For 7 films that contain oxygen, the surface energy and minimum direct gap were computed with PBE. The program used was GPAW. The table summarises the results.

| crystal | crystal structure | film | surface energy (J/m²) | minimum direct gap (eV) |
|---|---|---|---|---|
| YClO(100) | P4/nmm | 7.8 Å | 0.63 | 4.7 |
| ZrO2(100) | I4_1/amd | 8.1 Å | 0.84 | 4.1 |
| HfTiO4(010) | Pc | 5.0 Å | 0.69 | 3.4 |
| GeO2(001) | P4_12_12 | 11.0 Å | 1.41 | 1.9 |
| HfSnO4(110) | I4_1/amd | 9.6 Å | 0.99 | 1.9 |
| NaSbO3(10-11) | R-3 | 18.0 Å | 0.90 | 1.8 |
| In2O3(0001) | R-3c | 12.3 Å | 1.03 | 1.2 |

Among these crystals, the minimum direct gap is largest for YClO(100) and smallest for In2O3(0001), with values of 4.7 eV and 1.2 eV respectively. The table suggests an inverse connection between minimum direct gap and surface energy. Crystals with a larger minimum direct gap usually show a lower surface energy. The trend does not hold for GeO2(001) and NaSbO3(10-11). Although the minimum direct gap of GeO2(001) is larger (1.9 eV compared with 1.8 eV), its surface energy of 1.41 J/m² is higher than the 0.90 J/m² of NaSbO3(10-11).